# Band gap and volume per atom computed for crystals of space group C2/m that contain indium

11 crystals of space group C2/m that contain indium were calculated with PBE in Quantum ESPRESSO 7.5. The table gives their band gap and volume per atom.

| crystal | band gap (eV) | volume per atom (Å³) |
|---|---|---|
| GaIn5Sb6 | 0.00 | 28.17 |
| In | 0.00 | 27.93 |
| InSb | 0.00 | 27.69 |
| In3Ag5O4 | 0.00 | 20.34 |
| In4PClO4 | 0.00 | 18.45 |
| K4LiInF8 | 4.08 | 17.57 |
| Li5In3O4 | 0.00 | 13.97 |
| Y6GaInN8 | 0.88 | 13.90 |
| Sc3GaIn2N6 | 0.36 | 11.76 |
| AlGa3In2N6 | 0.68 | 10.66 |
| Sc2Al3InN6 | 1.98 | 10.46 |

A larger band gap tends to go with a smaller volume per atom in this set. Compare K4LiInF8 with Sc3GaIn2N6: band gap 4.08 eV and 0.36 eV, volume per atom 17.57 Å³ and 11.76 Å³. Here the larger band gap comes with the larger volume per atom.

The volume per atom ranges from 10.46 Å³ for Sc2Al3InN6 to 28.17 Å³ for GaIn5Sb6. Mean volume per atom: 11.70 Å³ for the 4 entries that contain nitrogen, 22.02 Å³ for the rest.